Calculated maximum atomic spin moments for crystals that contain nickel

Calculations with PW91 in VASP gave the maximum atomic spin moments listed here. The table holds 10 crystals that contain nickel. These calculations start from structures relaxed with PBE. Unlike the other columns, the mean atomic mass is not computed. The formula gives it.

| crystal | max. spin moment of an atom (μB) | mean atomic mass (u) |
|---|---|---|
| NiRh7 (Im-3m) | 0.332 | 97 |
| Co3NiAu2Sn2 (Fmmm) | 0.539 | 108 |
| InCo4Ni2Sb (R-3m) | 1.189 | 74 |
| CdNiO2 (Fd-3m) | 1.516 | 51 |
| MgNiO2 (Fd-3m) | 1.546 | 29 |
| Fe3Ni2 (C2/m) | 2.549 | 57 |
| FeNi (C2/m) | 2.559 | 57 |
| ZnFeNiAg (Pmm2) | 2.684 | 72 |
| InFeCo4NiSb (R3m) | 2.821 | 73 |
| MnCoNi3Pt3 (P4mm) | 3.435 | 109 |

Sorting by maximum atomic spin moment gives no clear order in mean atomic mass. The two look unrelated in this set.